Table of formation energies for crystals of three elements

Here we collect calculated formation energies for 10 crystals of three elements. The calculations used r2SCAN and were run in GPAW 26.7.0. Keep in mind that the mean atomic mass is taken from the formula and is not an outcome of the calculations.

| crystal | formation energy (eV/atom) | mean atomic mass (u) |
|---|---|---|
| ZrTi3O8 (Pmmm) | -3.35 | 30.2 |
| Ru3SiGe4 (P3m1) | 0.08 | 77.7 |
| In5Ag4Au3 (Cm) | -0.10 | 133.0 |
| Si10GeC (Cm) | 0.17 | 30.5 |
| InAuBi (P4/nmm) | -0.13 | 173.6 |
| Si7Sn3C2 (Cm) | 0.40 | 48.1 |
| TiNbN2 (Imma) | -1.53 | 42.2 |
| TiAlCo4 (F-43m) | -0.14 | 51.8 |
| HfWSi4 (Cmmm) | -0.25 | 79.1 |
| LuTaO4 (C2/m) | -3.45 | 70.0 |

Sorting the table by formation energy does not bring the mean atomic mass into any recognizable order. Of all the crystals listed, Si7Sn3C2 has the highest formation energy, at 0.40 eV/atom. The lowest value belongs to LuTaO4, at -3.45 eV/atom. Of the crystals in the table, 4 contain silicon. Their mean formation energy is 0.10 eV/atom, while the others average -1.45 eV/atom.